Calculated values: minimum direct gap, ionisation energy and electron affinity of films with (10-10) faces

For 8 films with (10-10) faces, the minimum direct gap, ionisation energy and electron affinity were computed with PW91 using GPAW, and the results are given in the table. The geometries come from an earlier relaxation with PBE.

| crystal | crystal structure | film | minimum direct gap (eV) | ionisation energy (eV) | electron affinity (eV) |
|---|---|---|---|---|---|
| Al2GaB3P3N3(10-10) | P31m | 4.8 Å | 1.6 | 5.5 | 3.98 |
| CdZnS2(10-10) | P6_3mc | 3.5 Å | 2.1 | 5.9 | 3.73 |
| AlN(10-10) | – | 14 Å, Al at the surface | 2.8 | 5.7 | 2.98 |
| CdTe(10-10) | wurtzite | 12.1 Å | 1.2 | 5.4 | 4.13 |
| Al4InN5(10-10) | – | 14 Å, In at the surface | 0.7 | 4.7 | 4.03 |
| MgTe(10-10) | wurtzite | 4.0 Å | 2.8 | 5.9 | 3.02 |
| Ga5InAs3P3(10-10) | P31m | 18.1 Å | 0.9 | 5.0 | 4.08 |
| ZnTe(10-10) | wurtzite | 15.1 Å | 1.4 | 5.3 | 3.82 |

Crystals with a higher ionisation energy generally have a larger minimum direct gap as well. The tendency does not hold for CdZnS2(10-10) and AlN(10-10): CdZnS2(10-10) has the higher ionisation energy of the two, 5.9 eV against 5.7 eV, but its minimum direct gap, 2.1 eV, is smaller than that of AlN(10-10), 2.8 eV.